**Calculated work function and density of states near the Fermi level of films with (101) faces**

The table below gives the work function and density of states near the Fermi level of 9 films with (101) faces. All values were calculated with PBEsol in VASP.

\begin{tabular}{lrrrr}
\hline
crystal & crystal structure & film & work function (eV) & DOS within 0.2 eV of the Fermi level (states/eV per atom) \\
\hline
CoSn2(101) & I4/mcm & 8.2 Å & 4.37 & 0.696 \\
Nb4CoSi(101) & P4/mcc & 7.7 Å & 4.17 & 1.087 \\
ZrGeSb(101) & P4/nmm & 13.8 Å & 4.57 & 0.359 \\
FeSn2(101) & I4/mcm & 8.1 Å & 4.22 & 0.806 \\
BaCu2As2(101) & I4/mmm & 11.8 Å & 4.44 & 0.445 \\
Th8La2Al5(101) & – & 11 Å, La at the surface & 2.94 & 1.227 \\
RuSn2(101) & I4/mcm & 8.5 Å & 4.50 & 0.683 \\
Hf2Ge(101) & I4/mcm & 8.2 Å & 3.63 & 0.718 \\
Hf3Si2(101) & – & 8 Å, Hf at the surface & 3.83 & 0.812 \\
\hline
\end{tabular}

Crystals with a higher density of states near the Fermi level mostly have a smaller work function. Compare Nb4CoSi(101) with Hf2Ge(101). The density of states near the Fermi level of Nb4CoSi(101) is higher (1.087 states/eV per atom against 0.718 states/eV per atom), while its work function is larger (4.17 eV against 3.63 eV), contrary to the tendency. Of the crystals in the table, ZrGeSb(101) has the largest work function (4.57 eV) and Th8La2Al5(101) the smallest (2.94 eV).